The work function and surface energy of 13 films with (110) faces are shown below. They were computed with the unnamed plane-wave code at the PBEsol level.

```json
[
  {"crystal": "LaH2(110)", "crystal structure": "fluorite", "film": "7.9 Å", "work function (eV)": 1.9, "surface energy (J/m²)": 0.95},
  {"crystal": "HfTaNbC3(110)", "crystal structure": "I4mm", "film": "4.5 Å", "work function (eV)": 3.3, "surface energy (J/m²)": 1.99},
  {"crystal": "Ti2N(110)", "crystal structure": "rutile", "film": "13.9 Å", "work function (eV)": 3.6, "surface energy (J/m²)": 2.70},
  {"crystal": "In4CuAg(110)", "crystal structure": "Cmme", "film": "7.0 Å", "work function (eV)": 4.2, "surface energy (J/m²)": 0.67},
  {"crystal": "ZrRu(110)", "crystal structure": "CsCl type", "film": "9.1 Å", "work function (eV)": 4.3, "surface energy (J/m²)": 2.34},
  {"crystal": "TiMnRhGe(110)", "crystal structure": "F-43m", "film": "8.4 Å", "work function (eV)": 4.5, "surface energy (J/m²)": 2.18},
  {"crystal": "InN(110)", "crystal structure": "rock salt", "film": "16.5 Å", "work function (eV)": 4.5, "surface energy (J/m²)": 1.68},
  {"crystal": "FeCoB(110)", "crystal structure": "Fmmm", "film": "3.6 Å", "work function (eV)": 4.5, "surface energy (J/m²)": 2.98},
  {"crystal": "Ta2Ni3(110)", "crystal structure": "P4/nmm", "film": "8.9 Å", "work function (eV)": 4.8, "surface energy (J/m²)": 2.47},
  {"crystal": "Ag4TeSe5(110)", "crystal structure": "I4/m", "film": "18.5 Å", "work function (eV)": 4.8, "surface energy (J/m²)": 0.46},
  {"crystal": "Al2CoIr(110)", "crystal structure": "Heusler", "film": "8.3 Å", "work function (eV)": 5.0, "surface energy (J/m²)": 2.25},
  {"crystal": "IrO2(110)", "crystal structure": "Pa-3", "film": "3.4 Å", "work function (eV)": 5.1, "surface energy (J/m²)": 1.96},
  {"crystal": "NiRu(110)", "crystal structure": "P4/mmm", "film": "7.2 Å", "work function (eV)": 5.1, "surface energy (J/m²)": 2.97}
]
```

HfTaNbC3(110) and IrO2(110) have nearly the same surface energy, 1.99 J/m² and 1.96 J/m². Their work function differs clearly, at 3.3 eV and 5.1 eV. The work function does not follow the surface energy in any clear way here.